## Computed formation energy and basal-plane lattice thermal conductivity at 300 K of crystals of space group P-3m1

I ran PET-OMat-S calculations in UPET 0.3.1 for 15 crystals of space group P-3m1, and the table collects the resulting formation energy and basal-plane lattice thermal conductivity at 300 K.

```
crystal	formation energy (eV/atom)	basal-plane lattice thermal conductivity at 300 K (W/(m K))
MgAl2C2	-0.11	19
SrMg2Bi2	-0.56	3
CaCd2P2	-0.58	3
SrCd2P2	-0.60	3
BaZn2P2	-0.65	4
SrZn2P2	-0.70	7
CaMg2Sb2	-0.71	4
KIrS2	-0.71	23
CaZn2P2	-0.71	5
CaBe2P2	-0.75	24
LiIrS2	-0.76	17
BaMg2Sb2	-0.76	4
BaMg2As2	-0.94	5
BaCaLi2Sb2	-0.95	2
Sc2AlN3	-1.67	17
```

For these crystals, knowing the formation energy does not help much in guessing the basal-plane lattice thermal conductivity at 300 K. Splitting the table helps here: the 4 crystals that contain barium average 4 W/(m K) in basal-plane lattice thermal conductivity at 300 K, the others 11 W/(m K). The highest basal-plane lattice thermal conductivity at 300 K in the table belongs to CaBe2P2 (24 W/(m K)), and the lowest to BaCaLi2Sb2 (2 W/(m K)).